# Band gaps for crystals of three elements

Using VASP with HSE06, we calculated the band gaps of 13 crystals of three elements, and the results are collected in the table. All crystal structures had been relaxed with PBEsol before these calculations. The mean atomic mass needs no calculation beyond the formula itself.

| crystal | structure | band gap (eV) | mean atomic mass (u) |
|---|---|---|---|
| Na4SiO4 | P-1 | 4.963 | 20 |
| KNa3O2 | Pn-3m | 2.974 | 23 |
| TiGeO4 | C2 | 5.828 | 31 |
| NaLiSe | half-Heusler | 3.543 | 36 |
| LiIO3 | P6_3 | 4.667 | 36 |
| VInO4 | I4_1/a | 3.132 | 38 |
| HfTiO4 | Pmc2_1 | 4.294 | 48 |
| Zn3CdS4 | P3m1 | 2.824 | 55 |
| CdZnS2 | P-4m2 | 2.639 | 60 |
| Hf3TiN4 | Pm-3m | 0.000 | 80 |
| HfSiSe | P4/nmm | 0.000 | 95 |
| Ni3Pb2Se2 | R-3m | 0.000 | 107 |
| Cd3Hg2Te5 | I-4m2 | 0.789 | 138 |

The 6 crystals that contain oxygen have a mean band gap of 4.310 eV, the others one of 1.399 eV. In general, a higher mean atomic mass goes with a smaller band gap in this table.

For HfTiO4 (mean atomic mass 48 u, band gap 4.294 eV) and KNa3O2 (mean atomic mass 23 u, band gap 2.974 eV), the tendency fails: the higher mean atomic mass belongs to HfTiO4, yet its band gap is larger. Cd3Hg2Te5 is another exception: its mean atomic mass is higher than that of Hf3TiN4 (138 u vs. 80 u), yet its band gap is larger (0.789 eV vs. 0.000 eV).